Crystals that contain aluminium: density, formation energy, volume per atom and effective electron mass

Here we collect calculated density, formation energy, volume per atom and effective electron mass for 12 crystals that contain aluminium. The calculations used PBEsol and were run in VASP.

| crystal | structure | density (g/cm³) | formation energy (eV/atom) | volume per atom (Å³) | electron mass (mₑ) |
|---|---|---|---|---|---|
| K2AlInTe4 | I-42m | 4.7 | -0.7134 | 32.3 | 0.31 |
| Al2In3As3P2 | Cm | 4.6 | -0.3034 | 24.9 | 0.06 |
| Al4GaSbAs4 | R3m | 4.1 | -0.3427 | 24.0 | 0.34 |
| AlGa4As5 | I-4 | 5.0 | -0.3375 | 22.8 | 0.04 |
| Li2AlBS4 | I-4 | 2.2 | -1.0425 | 17.1 | 0.44 |
| Sc2AlInN4 | P3m1 | 4.4 | -1.2004 | 13.5 | 0.25 |
| LaY5Al2O12 | Cm | 5.2 | -3.5321 | 13.2 | 0.50 |
| Y3AlGa2In2N8 | C222 | 6.6 | -0.7417 | 12.2 | 0.19 |
| ScAlIn4N6 | Pm | 7.3 | -0.3881 | 11.7 | 0.13 |
| LuYAl2O6 | P-3m1 | 6.0 | -3.4074 | 11.4 | 0.38 |
| Al2SnO5 | Cmcm | 4.8 | -2.5461 | 11.0 | 0.38 |
| LaAl2Ga5O12 | R3 | 6.0 | -2.3754 | 10.1 | 0.29 |

The formation energy and the volume per atom tend to go together in this table: a higher formation energy usually comes with a larger volume per atom. Compare AlGa4As5 with K2AlInTe4. Although AlGa4As5 has the higher formation energy (-0.3375 eV/atom versus -0.7134 eV/atom), its volume per atom of 22.8 Å³ is smaller than the 32.3 Å³ of K2AlInTe4. K2AlInTe4 has the largest volume per atom in the table (32.3 Å³), and LaAl2Ga5O12 the smallest (10.1 Å³). The mean volume per atom is 23.9 Å³ for the 3 crystals that contain arsenic and 14.7 Å³ for all others.